Using the unnamed code with PBE, we computed the change in volume per atom and distance to the site's neighbours of 15 point defects in crystals that contain indium. The table gives the values.

| crystal | crystal structure | defect | change in volume (%) | mean distance to neighbours (Å) |
|---|---|---|---|---|
| MnIn2FeO6 | P-6m2 | 4.17% Cl | 3.8 | 2.4967 |
| Sc3InB | Pm-3m | C-doped, cell of 35 atoms | -1.3 | 2.2874 |
| AlGaIn2O6 | R3 | Sn-doped, cell of 40 atoms | 3.6 | 2.0964 |
| YSc2In2N5 | Immm | 20% Si | 19.6 | 2.7824 |
| InP | wurtzite | Pb-doped, cell of 36 atoms | 1.5 | 2.7139 |
| In | hcp | Mg-doped, cell of 36 atoms | -0.7 | 3.3542 |
| Ga2InP3 | Cm | 25% Mg, −3.6% biaxial strain in the (11-20) plane | -0.4 | 2.4399 |
| Ga4In2Sb5P | Pm | Ge-doped, cell of 24 atoms | -2.1 | 2.5246 |
| AlInAs2 | Ima2 | Cd-doped, cell of 32 atoms | 1.3 | 2.6483 |
| ZnAlInSe4 | I-4 | Cl-doped, cell of 35 atoms | 1.2 | 2.6729 |
| Ga3InSb2As2 | P3m1 | 12.5% Sn, +1.6% biaxial strain in the (0001) plane | 0.8 | 2.6658 |
| In3AsP2 | P3m1 | Si-doped, cell of 24 atoms | 0.6 | 2.5936 |
| MgIn3 | I4/mmm | Cd-doped, cell of 36 atoms | -0.3 | 3.2664 |
| GaIn5N6 | Pmm2 | S-doped, cell of 24 atoms | 5.0 | 2.5143 |
| GaInAsP | C222 | Sn-doped, −2.4% biaxial strain in the (110) plane, cell of 32 atoms | 1.7 | 2.6217 |

In this table, the distance to the site's neighbours and the change in volume per atom showed no clear relation to each other. The distance to the site's neighbours ranged from 2.0964 Å for Sn-doped AlGaIn2O6 to 3.3542 Å for Mg-doped In.